In the table I have put together the density of states near the Fermi level and energy above the bulk of 10 sheets that contain tellurium. I calculated every value myself in GPAW at the PBE+D3(BJ) level.

```json
[
  {"crystal": "IrTe2", "form": "3 layers", "DOS within 0.2 eV of the Fermi level (states/eV per atom)": 0.670, "energy above the bulk (J/m²)": 1.1},
  {"crystal": "ZrVTe2Se2", "form": "2 layers", "DOS within 0.2 eV of the Fermi level (states/eV per atom)": 0.511, "energy above the bulk (J/m²)": 0.6},
  {"crystal": "VTe2", "form": "2 layers", "DOS within 0.2 eV of the Fermi level (states/eV per atom)": 0.655, "energy above the bulk (J/m²)": 0.7},
  {"crystal": "VFeTe2S2", "form": "single layer", "DOS within 0.2 eV of the Fermi level (states/eV per atom)": 0.458, "energy above the bulk (J/m²)": 0.7},
  {"crystal": "WMo2SnTe8", "form": "2 layers", "DOS within 0.2 eV of the Fermi level (states/eV per atom)": 0.475, "energy above the bulk (J/m²)": 0.6},
  {"crystal": "HfTaTe2Se2", "form": "3 layers", "DOS within 0.2 eV of the Fermi level (states/eV per atom)": 0.488, "energy above the bulk (J/m²)": 0.6},
  {"crystal": "W2Te3Se", "form": "3 layers", "DOS within 0.2 eV of the Fermi level (states/eV per atom)": 0.200, "energy above the bulk (J/m²)": 0.6},
  {"crystal": "Ni2TeS", "form": "2 layers", "DOS within 0.2 eV of the Fermi level (states/eV per atom)": 0.611, "energy above the bulk (J/m²)": 0.8},
  {"crystal": "In2Te3", "form": "single layer", "DOS within 0.2 eV of the Fermi level (states/eV per atom)": 0.391, "energy above the bulk (J/m²)": 0.5},
  {"crystal": "AlInTe3", "form": "2 layers", "DOS within 0.2 eV of the Fermi level (states/eV per atom)": 0.154, "energy above the bulk (J/m²)": 0.4}
]
```

In general I found that a higher energy above the bulk goes together with a higher density of states near the Fermi level, but not in every case. An example that breaks the pattern is VFeTe2S2 compared with ZrVTe2Se2. Its energy above the bulk (0.7 J/m²) is higher than that of ZrVTe2Se2 (0.6 J/m²), and still its density of states near the Fermi level (0.458 states/eV per atom) is lower than the 0.511 states/eV per atom of ZrVTe2Se2. The energy above the bulk ranges from 0.4 J/m² for AlInTe3 to 1.1 J/m² for IrTe2.